This table contains 13 crystals of space group Cm with their mean nearest-neighbour distance, Poisson's ratio and maximum zone-centre phonon frequency without LO shift, calculated with GFN1-xTB in tblite. Calculations like these do not establish that every listed crystal can be made. Some are known only on paper.

```
crystal	mean nearest-neighbour distance (Å)	Poisson's ratio	max. phonon at Γ, no LO shift (cm⁻¹)
Ga3InSbAs3	2.49	0.325	243.29
AlGa6Sb2As5	2.50	0.297	334.04
In6SbAs3P2	2.61	0.371	336.30
Al3Ga3As4P2	2.41	0.283	386.49
Al4As3P	2.39	0.305	392.95
Al7InAs3P5	2.39	0.296	411.97
Si5Ge5Sn2	2.47	0.296	428.63
AlGa6As5N2	2.25	0.277	492.81
YGa4InN6	1.97	0.350	590.71
Si5Ge5PbC	2.30	0.294	735.21
B4PN3	1.64	0.179	1052.59
B3AsN2	1.56	0.281	1123.24
AlB4AsN4	1.53	0.221	1342.05
```

In most cases, the higher the Poisson's ratio, the lower the maximum zone-centre phonon frequency without LO shift. The tendency does not hold for YGa4InN6 compared with Al3Ga3As4P2. Although YGa4InN6 has the higher Poisson's ratio (0.350, against 0.283 for Al3Ga3As4P2), its maximum zone-centre phonon frequency without LO shift of 590.71 cm⁻¹ is higher than the 386.49 cm⁻¹ of Al3Ga3As4P2.